Using VASP with r2SCAN, we calculated the net spin moments per atom for 14 crystals of space group Pm that contain oxygen. The table shows what came out. The calculations start from structures that had already been relaxed with PBE. The mean atomic mass simply follows from each formula and does not come from the calculations.

```
crystal       net moment per atom (μB)  mean atomic mass (u)
HfTiV2O8                          0.17                 38.02
InFeH2O4                          0.62                 29.58
BaSrVSbO6                         0.07                 49.36
NbV2MoO8                          0.34                 34.89
Ce2LuYO6                          0.20                 64.01
MgCuO2                            0.25                 29.96
AlGa2InCu2O8                      0.14                 38.31
MgMnTeO                           0.05                 55.71
TiV2WO8                           0.28                 38.47
CrInH2O4                          0.38                 29.10
TiNbV2O8                          0.24                 30.89
Ba2VSbO6                          0.07                 54.34
Hf2TiVO8                          0.08                 48.65
TaNbV2O8                          0.33                 41.98
```

The net spin moment per atom and the mean atomic mass mostly move in opposite directions here. The tendency does not hold everywhere. Compare Ce2LuYO6 and BaSrVSbO6: the net spin moment per atom is 0.20 μB for Ce2LuYO6 and 0.07 μB for BaSrVSbO6, while the mean atomic mass is 64.01 u for Ce2LuYO6 and 49.36 u for BaSrVSbO6, so the mean atomic mass of Ce2LuYO6 is higher. The tendency does not hold for TaNbV2O8 and HfTiV2O8 either. The net spin moment per atom is larger for TaNbV2O8 (0.33 μB) than for HfTiV2O8 (0.17 μB), but the mean atomic mass of TaNbV2O8 is higher, 41.98 u as opposed to 38.02 u. The net spin moment per atom spans from 0.05 μB for MgMnTeO to 0.62 μB for InFeH2O4. The 3 crystals that contain indium have a mean net spin moment per atom of 0.38 μB, the others one of 0.19 μB.